**Change in volume per atom and substitution energy of point defects in crystals that contain yttrium**

Here are calculated change in volume per atom and substitution energy for 10 point defects in crystals that contain yttrium. The calculations were done with HSE06 in the unnamed plane-wave code.

| crystal | crystal structure | defect | change in volume (%) | substitution energy (eV) |
|---|---|---|---|---|
| YB6 | Pm-3m | Ga-doped, cell of 28 atoms | 6.579 | 3.553 |
| YN | rock salt | As-doped, cell of 54 atoms | 2.431 | 2.969 |
| Y4HfN5 | I4/m | B-doped, cell of 30 atoms | 2.183 | 3.827 |
| Y3TaO7 | Cmcm | La-doped, cell of 44 atoms | 1.106 | −0.086 |
| Y2C3N6 | C2/m | Al-doped, cell of 33 atoms | 1.078 | 1.989 |
| Y5Si3 | P6_3/mcm | Al-doped, cell of 32 atoms | 1.049 | 1.190 |
| YB4 | P4/mbm | Ca-doped, cell of 40 atoms | 0.352 | 1.260 |
| Y4ScAs5 | I4/m | Hf-doped, cell of 40 atoms | −0.522 | 0.638 |
| BaYAgTe3 | Cmcm | Sr-doped, cell of 36 atoms | −0.774 | 0.487 |
| YC2 | I4/mmm | Hf-doped, cell of 24 atoms | −3.076 | 1.145 |

Of all entries, B-doped Y4HfN5 has the highest substitution energy, at 3.827 eV, and La-doped Y3TaO7 has the lowest, at −0.086 eV. I see a general tendency for a larger change in volume per atom to go with a higher substitution energy. One exception is La-doped Y3TaO7: its change in volume per atom is larger than that of Ca-doped YB4 (1.106 % against 0.352 %), yet its substitution energy is lower (−0.086 eV against 1.260 eV). Of the entries, 3 contain nitrogen. Their mean substitution energy is 2.928 eV, while the other crystals come to 1.170 eV. All defects here are neutral. Their energies refer to exchanging atoms with the pure elements.